# Outward shift of the neighbours, maximum atomic spin moment and maximum shift of a host atom of nitrogen vacancies

The calculations used r2SCAN in VASP 6.6.1 and cover 13 nitrogen vacancies. For each, the table gives the outward shift of the neighbours, maximum atomic spin moment and maximum shift of a host atom.

| crystal | crystal structure | defect | mean outward shift of neighbours (Å) | max. spin moment of an atom (μB) | max. shift of a host atom (Å) |
|---|---|---|---|---|---|
| NaNO2 | Imm2 | N vacancy, cell of 31 atoms | −0.56 | 0.439 | 0.917 |
| Hf3Si3N8 | C2 | N vacancy (site 3 of 4), cell of 27 atoms | −0.11 | 0.302 | 0.223 |
| BN | – | N vacancy, sheet, cell of 31 atoms | −0.10 | 0.101 | 0.102 |
| ScAlInN3 | P3m1 | N vacancy (next to 3 In and 1 Sc), cell of 47 atoms | −0.09 | 0.087 | 0.114 |
| Si2GeN4 | Pm | N vacancy (site 2 of 8), cell of 27 atoms | −0.09 | 0.202 | 0.406 |
| Al2Ga2InN5 | R3m | N vacancy (next to 3 Ga and 1 In), cell of 29 atoms | −0.07 | 0.101 | 0.240 |
| Ga3In2N5 | R3m | N vacancy (site 2 of 5), cell of 29 atoms | −0.02 | 0.099 | 0.294 |
| ZrSi3GeSnN8 | R3m | N vacancy (next to 1 Ge, 2 Si and 1 Zr), cell of 27 atoms | 0.00 | 0.228 | 0.378 |
| ZrSi5N8 | I-4 | N vacancy (next to 3 Si), cell of 27 atoms | 0.01 | 0.205 | 0.193 |
| Li2MnN2 | P-3m1 | N vacancy, cell of 44 atoms | 0.05 | 3.273 | 0.058 |
| Si5SnN8 | R-3m | N vacancy (next to 4 Si), cell of 27 atoms | 0.06 | 0.222 | 0.119 |
| Al3AsPN | Imm2 | N vacancy, cell of 29 atoms | 0.18 | 0.039 | 0.293 |
| AlBN2 | R3m | N vacancy (next to 1 B), cell of 27 atoms | 0.55 | 0.231 | 0.553 |

The data give no clear sign that the maximum shift of a host atom depends on the maximum atomic spin moment. The N vacancy in Li2MnN2 shows the largest maximum atomic spin moment, 3.273 μB. At the other end, the N vacancy in Al3AsPN has the smallest maximum atomic spin moment, 0.039 μB.